# Properties of crystals that contain gallium: band gap and maximum zone-centre phonon frequency without LO shift

This table contains band gap and maximum zone-centre phonon frequency without LO shift of 8 crystals that contain gallium, computed at the PBEsol level with Quantum ESPRESSO.

```
crystal     structure  band gap (eV)  max. phonon at Γ, no LO shift (cm⁻¹)
Y2ScGaN4         P4mm            0.3                                 727.6
Ga2InN3        I4/mmm            0.2                                 634.4
AlGa2SbAs2       Imm2            0.4                                 355.5
GaAlN2           C2/m            1.9                                 688.9
AlGa2InP4       P-42m            1.4                                 421.8
GaInAs2           R3m            0.0                                 247.0
GaRh            P2_13            0.0                                 262.3
AlGaIn2As4      P-4m2            0.2                                 353.6
```

Crystals with a higher maximum zone-centre phonon frequency without LO shift mostly have a larger band gap as well. An exception is seen for Y2ScGaN4 and AlGa2InP4: Y2ScGaN4 has the higher maximum zone-centre phonon frequency without LO shift of the two (727.6 cm⁻¹ against 421.8 cm⁻¹), yet its band gap is smaller (0.3 eV against 1.4 eV). A mean band gap of 1.0 eV is found for the 4 crystals that contain aluminium. For the others, the mean is 0.1 eV.